The volumes per atom of 13 crystals of two elements were calculated with PBE+D3(BJ). The program was the unnamed code. The results are in the table. The mean atomic mass is not a calculated result. It follows from the formula.

```
crystal             mean atomic mass (u)  volume per atom (Å³)
TiO2 (P4_2/mnm)                       27                 10.45
Si3N4 (P6_3)                          20                 10.45
AlNi3 (Cu3Au type)                    51                 10.94
RuSi (CsCl type)                      65                 12.28
CoGe (C2/m)                           66                 12.93
Mo3Si (Pm-3n)                         79                 14.33
VS2 (CdI2 type)                       38                 15.98
CeO2 (CdI2 type)                      57                 16.94
Au2S3 (P-3m1)                         98                 18.68
NaCl (rock salt)                      29                 21.73
BeTe (zinc blende)                    68                 21.73
SnSe2 (P-6m2)                         92                 28.67
SrTe (rock salt)                     108                 36.26
```

There is a trend. A larger volume per atom tends to go with a higher mean atomic mass. The trend fails for NaCl and CoGe. Their volume per atom values are 21.73 Å³ and 12.93 Å³. Their mean atomic mass values are 29 u and 66 u. The mean atomic mass of NaCl is lower, although its volume per atom is larger. 3 crystals in the table contain silicon. Their mean volume per atom is 12.35 Å³. The other crystals have a mean volume per atom of 19.43 Å³.